The density, elastic constant C12, elastic constant C11 and formation energy of 10 crystals of space group P3m1 that contain carbon were computed at the PET-OMat-S level with UPET. The table below collects the results.

```
crystal     density (g/cm³)  C12 (GPa)  C11 (GPa)  formation energy (eV/atom)
NbSi3C4                 4.1      109.5     388.12                     -0.0408
Zr2Si3C5                4.2       82.1     305.21                     -0.0730
VSiSnC                  4.9       26.3      79.41                      0.7466
VGaSnC                  6.0       75.2     127.40                      0.4384
VInSnC                  6.1       44.8      64.08                      0.6769
Ta3Si3Ge5C              6.8       67.3      89.19                      0.3524
VTlSnC                  7.6       39.1      47.49                      0.9386
TiTaNb2C2               8.7      103.3     374.09                     -0.5713
Nb4WCN4                 9.3      181.5     558.34                     -0.8199
TaSnPbC                10.0       61.1     115.51                      0.7056
```

Nb4WCN4 had the highest elastic constant C11 in the table (558.34 GPa), and VTlSnC had the lowest elastic constant C11 (47.49 GPa). A higher elastic constant C12 generally went together with a higher elastic constant C11. One exception was VInSnC: its elastic constant C12 was higher than that of VSiSnC (44.8 GPa against 26.3 GPa), yet its elastic constant C11 was lower (64.08 GPa against 79.41 GPa). For VGaSnC 127.40 GPa, VInSnC 64.08 GPa, VTlSnC 47.49 GPa, in which one element moved down its group, the elastic constant C11 went down at every step.